**Calculated density of states near the Fermi level and density of crystals that contain oxygen**

We calculated the density of states near the Fermi level and density of 12 crystals that contain oxygen at the WC level with SIESTA. The values are listed in the table below.

```
crystal	DOS within 0.2 eV of the Fermi level (states/eV per atom)	density (g/cm³)
BaCaCu2O4 (Amm2)	0.2	5.3
Sr2TiTaO6 (P4/mmm)	0.2	6.6
LaCuO3 (cubic perovskite)	0.2	7.4
WO2 (rutile)	0.3	10.8
SrHfNbPbO6 (F-43m)	0.3	8.1
InAuO (P4/mmm)	0.3	10.5
Nb4As2O (P-6m2)	0.3	7.7
TaRuGePbO6 (F-43m)	0.4	8.8
Ca2LiRuO6 (I4/m)	0.5	4.3
ZnAu2SnO4 (P-3m1)	0.7	9.5
KScRu2O6 (I-42m)	0.7	5.6
Ca2AgOsO6 (Fm-3m)	0.8	5.9
```

WO2 shows the highest density of all entries, 10.8 g/cm³. At the other end of the range lies Ca2LiRuO6, with 4.3 g/cm³. The density and the density of states near the Fermi level do not appear to be correlated in any obvious way for these crystals. A mean density of 5.2 g/cm³ is found for the 3 crystals that contain calcium, and a mean of 8.3 g/cm³ for all others.